## Computed density, maximum zone-centre phonon frequency without LO shift and minimum optical phonon frequency across crystals of space group R3m that contain antimony

Below are the density, maximum zone-centre phonon frequency without LO shift and minimum optical phonon frequency of 14 crystals of space group R3m that contain antimony. All values come from PBE calculations run in the unnamed code.

| crystal | density (g/cm³) | max. phonon at Γ, no LO shift (cm⁻¹) | min. optical phonon at Γ (cm⁻¹) |
|---|---|---|---|
| AlGaSbAs | 4.57 | 310 | 55.9 |
| Al4SbAsP2 | 3.22 | 435 | 50.8 |
| Ga2SbAs | 5.19 | 238 | 49.7 |
| Al4In4Sb3AsP4 | 4.30 | 405 | 46.7 |
| GaInSbAs | 5.26 | 207 | 40.1 |
| InBSb2 | 5.73 | 496 | 38.8 |
| Al3InSb4 | 4.48 | 312 | 32.9 |
| Al2Ga3Sb5 | 4.82 | 314 | 32.2 |
| Ga3InSb4 | 5.32 | 203 | 30.1 |
| AlIn4Sb3P2 | 4.88 | 309 | 27.0 |
| AlIn4Sb3As2 | 5.13 | 303 | 25.9 |
| InAuSb2 | 6.96 | 154 | 23.8 |
| AlIn4Sb3N2 | 5.56 | 479 | 22.0 |
| InB3Sb4 | 5.90 | 571 | 12.8 |

Ranked by density, InAuSb2 stands at the top with 6.96 g/cm³ and Al4SbAsP2 at the bottom with 3.22 g/cm³. With some exceptions, the crystals whose minimum optical phonon frequency is higher show a lower density. Against this trend, InBSb2 has a higher minimum optical phonon frequency than AlIn4Sb3As2 (38.8 cm⁻¹ and 25.9 cm⁻¹), but its density of 5.73 g/cm³ is higher than the 5.13 g/cm³ of AlIn4Sb3As2. No steady trend in density appears down the group in AlIn4Sb3N2 5.56 g/cm³, AlIn4Sb3P2 4.88 g/cm³, AlIn4Sb3As2 5.13 g/cm³.

These calculations leave open whether all the crystals can be made, and some are known only on paper.